## Worked example on crystals of four elements: mean nearest-neighbour distance and formation energy

In the table, 6 crystals of four elements appear with their mean nearest-neighbour distance and formation energy. Each value was calculated with PBEsol in VASP.

| crystal | structure | mean nearest-neighbour distance (Å) | formation energy (eV/atom) |
|---|---|---|---|
| TaVBi2O10 | Amm2 | 1.8856 | −1.5186 |
| Sc2Hf3BC4 | R3m | 2.2944 | −0.6361 |
| Hf5Ge2SnC2 | R3m | 2.3609 | −0.0801 |
| Be2AlGaIr4 | R-3m | 2.4911 | −0.6294 |
| Au4Pb2SbAs3 | Cm | 2.5274 | 0.0974 |
| Al3NiPtMo | Amm2 | 2.5957 | −0.5629 |

Crystals with a higher formation energy mostly had a larger mean nearest-neighbour distance as well, though the tendency was not strict. One exception was Hf5Ge2SnC2. Its formation energy of −0.0801 eV/atom was higher than the −0.6294 eV/atom of Be2AlGaIr4, but its mean nearest-neighbour distance of 2.3609 Å was smaller than the 2.4911 Å of Be2AlGaIr4. In this set, the formation energy ranged from −1.5186 eV/atom for TaVBi2O10 to 0.0974 eV/atom for Au4Pb2SbAs3.